Computed band gap and mean nearest-neighbour distance for films with (11-20) faces

Listed below are the band gap and mean nearest-neighbour distance of 16 films with (11-20) faces, as calculated with PBE in VASP.

```
crystal             crystal structure                    film  band gap (eV)  mean nearest-neighbour distance (Å)
Ta2MoN3(11-20)                      –  9 Å, Mo at the surface           0.00                                2.150
NiAs(11-20)                 NiAs type                   3.6 Å           0.00                                2.330
Cu2Pt(11-20)                    P-3m1                   4.0 Å           0.00                                2.529
NiPd(11-20)                      R-3m                   9.4 Å           0.00                                2.539
Ga2SbP(11-20)                    R-3m                   5.6 Å           0.00                                2.576
GaAl3N4(11-20)                   R-3m                   5.8 Å           0.27                                1.919
Al4GaAs4P(11-20)                  R3m                   6.0 Å           0.38                                2.434
Y2Te2O(11-20)                   P-6m2                   4.0 Å           0.73                                2.605
CaAl2Si2(11-20)                 P-3m1                   4.2 Å           0.74                                2.576
In5Sb2As2P(11-20)                 R3m                   8.9 Å           0.78                                2.690
Cd2TeS(11-20)                     R3m                   8.9 Å           1.39                                2.598
Zn2CdTe3(11-20)                  P3m1                   8.9 Å           1.57                                2.667
GaP(11-20)                          –   8 Å, P at the surface           1.74                                2.343
Al5Ga3B2N10(11-20)                  –   8 Å, B at the surface           2.09                                1.736
ZnS(11-20)                   wurtzite                   3.8 Å           3.12                                2.266
Li4BrCl3(11-20)                  R-3m                   9.3 Å           4.58                                2.469
```

Sorting the entries by band gap does not put them in any recognisable order of mean nearest-neighbour distance.